The density, formation energy and mean nearest-neighbour distance given here for 10 crystals that contain chlorine are results of SevenNet-l3i5+D3(BJ) calculations carried out with SevenNet 0.13.0. Unlike the other values, the mean atomic mass is obtained from the formula alone.

| crystal | mean atomic mass (u) | density (g/cm³) | formation energy (eV/atom) | mean nearest-neighbour distance (Å) |
|---|---|---|---|---|
| YTaCl8 (P2) | 55.3 | 3.262 | -1.77 | 2.39 |
| ScBe2N2Cl (P-6m2) | 21.1 | 3.458 | -1.26 | 1.91 |
| Cs2NaLaBr5Cl (I4mm) | 86.3 | 3.823 | -2.13 | 3.05 |
| Cd3Bi2S2Cl8 (C2/m) | 73.5 | 4.655 | -0.99 | 2.62 |
| LiBiSCl2 (Cmcm) | 63.8 | 4.973 | -1.23 | 2.53 |
| Bi2PICl2 (Pmn2_1) | 107.8 | 5.830 | -0.62 | 2.76 |
| AgBiSCl2 (Cmcm) | 84.0 | 5.921 | -0.73 | 2.66 |
| Hf2PS2Cl (Pm) | 81.3 | 6.123 | -1.43 | 2.52 |
| AgBiTeCl2 (Cmcm) | 103.1 | 6.148 | -0.57 | 2.85 |
| Os2P2NCl (Pc) | 82.0 | 9.857 | 0.05 | 2.01 |

Where the mean nearest-neighbour distance is larger, the mean atomic mass is usually higher too. LiBiSCl2 does not follow this tendency. Compared with Os2P2NCl, it has the larger mean nearest-neighbour distance (2.53 Å against 2.01 Å), but the lower mean atomic mass (63.8 u against 82.0 u).